# Exercise: comparing density and mean nearest-neighbour distance across crystals that contain nitrogen

Let us work through a set of 12 crystals that contain nitrogen. Their density and mean nearest-neighbour distance were calculated with Quantum ESPRESSO at the rev-vdW-DF2 level and are listed below. The mean atomic mass listed here follows from the formula and does not depend on the calculations.

| crystal | density (g/cm³) | mean atomic mass (u) | mean nearest-neighbour distance (Å) |
|---|---|---|---|
| InH2N (P3m1) | 4.134 | 33 | 1.4001 |
| Tl2NCl (Pmn2_1) | 7.879 | 115 | 2.5626 |
| Ge2IN (Pmn2_1) | 5.096 | 72 | 2.1960 |
| NbBrN (Pmn2_1) | 4.822 | 62 | 2.1431 |
| ScN (rock salt) | 4.325 | 29 | 2.2453 |
| PdH12N6O4 (C2/m) | 2.141 | 12 | 1.1330 |
| NiPb2N2 (I4/mmm) | 9.541 | 100 | 2.0180 |
| Al3B5N8 (Pm) | 2.390 | 15 | 1.5262 |
| ScB5N6 (P-62m) | 2.681 | 15 | 1.5114 |
| WMoBr2N2 (P-6m2) | 8.666 | 78 | 2.3578 |
| Al3B3As2N4 (P3m1) | 3.877 | 27 | 1.7739 |
| ScBN2 (P-62m) | 3.243 | 21 | 1.6331 |

In most rows, the mean nearest-neighbour distance is larger when the density is higher. This is a tendency rather than a strict rule. Compare NiPb2N2 and ScN. NiPb2N2 has the higher density, 9.541 g/cm³ against 4.325 g/cm³. But its mean nearest-neighbour distance, 2.0180 Å, is smaller than the 2.2453 Å of ScN. The largest mean nearest-neighbour distance in the table belongs to Tl2NCl (2.5626 Å). The smallest belongs to PdH12N6O4 (1.1330 Å). Calculations like these do not show whether all of these crystals can be made, and some of them exist only on paper.